## Calculated lattice parameter a and band gap of crystals of space group P-62m

The table lists the lattice parameter a and band gap of 11 crystals of space group P-62m, calculated with rev-vdW-DF2 in Quantum ESPRESSO.

```json
[
  {"crystal": "BSbN2", "a (Å)": 5.44, "band gap (eV)": 0.000},
  {"crystal": "NbW2Mo3Se6S6", "a (Å)": 5.66, "band gap (eV)": 0.000},
  {"crystal": "B6AsN5", "a (Å)": 4.62, "band gap (eV)": 0.848},
  {"crystal": "B6PN5", "a (Å)": 4.57, "band gap (eV)": 1.116},
  {"crystal": "Ga5BN6", "a (Å)": 5.38, "band gap (eV)": 1.724},
  {"crystal": "GaBN2", "a (Å)": 4.95, "band gap (eV)": 2.353},
  {"crystal": "ScB5N6", "a (Å)": 4.63, "band gap (eV)": 2.407},
  {"crystal": "AlBN2", "a (Å)": 4.90, "band gap (eV)": 2.543},
  {"crystal": "InB5N6", "a (Å)": 4.66, "band gap (eV)": 3.186},
  {"crystal": "GaB5N6", "a (Å)": 4.56, "band gap (eV)": 3.810},
  {"crystal": "AlB5N6", "a (Å)": 4.54, "band gap (eV)": 3.820}
]
```

Crystals with a larger band gap tend to have a smaller lattice parameter a. The trend does not hold for AlBN2 against B6PN5. Although AlBN2 has a larger band gap, 2.543 eV compared with 1.116 eV, its lattice parameter a of 4.90 Å is larger than the 4.57 Å of B6PN5.

The series AlB5N6 4.54 Å, GaB5N6 4.56 Å, InB5N6 4.66 Å shows a steady rise in lattice parameter a down the group. Of all entries, NbW2Mo3Se6S6 has the largest lattice parameter a, at 5.66 Å. AlB5N6 has the smallest, at 4.54 Å.